The table lists the maximum gap near the Fermi level and maximum atomic spin moment of 10 tin-doped crystals. All values were calculated with PBEsol in Quantum ESPRESSO 7.5.

| crystal | crystal structure | defect | max. gap near the Fermi level (eV) | max. spin moment of an atom (μB) |
|---|---|---|---|---|
| LiNbO3 | R3c | Sn-doped, cell of 40 atoms | 3.4 | 0.116 |
| GaAlP2 | R3m | Sn-doped, +4.5% biaxial strain in the (0001) plane, cell of 28 atoms | 0.3 | 0.092 |
| NbInO4 | P2/c | Sn-doped, cell of 24 atoms | 3.3 | 0.164 |
| AlN | wurtzite | Sn-doped, cell of 36 atoms | 2.9 | 0.151 |
| NbPO5 | P4/nmm | Sn-doped, cell of 28 atoms | 3.1 | 0.309 |
| Li2BiAsO6 | R3 | Sn-doped, cell of 40 atoms | 1.6 | 0.074 |
| LiTi2InO6 | R3 | Sn-doped, cell of 40 atoms | 2.9 | 0.079 |
| RbVF3 | cubic perovskite | Sn-doped, cell of 40 atoms | 1.0 | 2.201 |
| NaLiNb2O6 | R3 | Sn-doped, cell of 40 atoms | 3.7 | 0.166 |
| LiAlS2 | R3m | Sn-doped, cell of 28 atoms | 1.1 | 0.130 |

The range of the maximum atomic spin moment runs from 0.074 μB for Sn-doped Li2BiAsO6 to 2.201 μB for Sn-doped RbVF3. There is no clear tendency linking the maximum gap near the Fermi level to the maximum atomic spin moment here.